This table gives calculated density of states near the Fermi level and net spin moment per atom for 11 crystals that contain iron. All values come from LAK calculations that we run in VASP 6.6.1. For the geometry, we rely on a prior relaxation with r2SCAN.

| crystal | structure | DOS within 0.2 eV of the Fermi level (states/eV per atom) | net moment per atom (μB) |
|---|---|---|---|
| ThFe2 | I4/mmm | 1.004 | 1.387 |
| Mg2Fe3Co3C2 | P-4m2 | 0.630 | 1.143 |
| CrAl2FeCo4 | R-3m | 0.576 | 1.038 |
| Fe2Sb | P4/nmm | 0.451 | 1.846 |
| Fe2B | I4/mcm | 0.439 | 1.610 |
| BiFeO3 | cubic perovskite | 0.307 | 0.952 |
| MnFeBi2O6 | R-3 | 0.303 | 0.733 |
| SrTiFe2O6 | P4/mmm | 0.300 | 0.960 |
| AlInFe4B4 | Cmmm | 0.244 | 0.616 |
| FeRuSb2O6 | Cm | 0.187 | 0.600 |
| Ba2NbFeO6 | P4/mmm | 0.106 | 0.488 |

Of all the crystals here, ThFe2 shows the highest density of states near the Fermi level, at 1.004 states/eV per atom, while Ba2NbFeO6 shows the lowest density of states near the Fermi level, at 0.106 states/eV per atom. The net spin moment per atom and the density of states near the Fermi level mostly rise together: a larger net spin moment per atom usually comes with a higher density of states near the Fermi level. Fe2Sb does not follow this trend. Its net spin moment per atom is larger than that of ThFe2 (1.846 μB against 1.387 μB), but its density of states near the Fermi level is lower (0.451 states/eV per atom against 1.004 states/eV per atom). Averaged over the 5 crystals that contain oxygen, the density of states near the Fermi level is 0.241 states/eV per atom. For the remaining crystals, the mean is 0.557 states/eV per atom.